The table lists the distance to the site's neighbours, gap between filled and empty levels and maximum atomic spin moment of 10 point defects in crystals that contain oxygen, calculated with r2SCAN in the unnamed plane-wave code.

```
crystal    crystal structure                                         defect  mean distance to neighbours (Å)  gap between filled and empty levels (eV)  max. spin moment of an atom (μB)
LaAlO3                  R-3c                     Er-doped, cell of 40 atoms                           2.6380                                       2.1                              2.94
La2O3                  P-3m1                      V-doped, cell of 45 atoms                           2.5495                                       1.5                              1.44
Y2O3                    Ia-3                     Au-doped, cell of 40 atoms                           2.2718                                       1.2                              0.84
SrTiO3                I4/mcm                     Gd-doped, cell of 40 atoms                           2.1667                                       0.0                              6.64
HfO2                  P2_1/c                     Rh-doped, cell of 24 atoms                           2.1536                                       0.5                              0.50
WO3                   P4/ncc                                         25% Er                           2.1145                                       0.0                              3.26
GdBi2ClO4             P4/mmm  25% Sn, −3% biaxial strain in the (001) plane                           2.0886                                       0.1                              6.87
MgSiO3                   R-3                     Ga-doped, cell of 40 atoms                           1.9553                                       0.0                              0.10
SrSnO3                  Pnma                     Al-doped, cell of 40 atoms                           1.9480                                       0.0                              0.15
RbReO4                I4_1/a                      W-doped, cell of 48 atoms                           1.7834                                       0.2                              0.22
```

A larger gap between filled and empty levels tends to come with a larger distance to the site's neighbours. Compare W-doped RbReO4 and Gd-doped SrTiO3. With 0.2 eV, the gap between filled and empty levels of W-doped RbReO4 is larger than the 0.0 eV of Gd-doped SrTiO3, yet its distance to the site's neighbours, 1.7834 Å, is smaller than 2.1667 Å.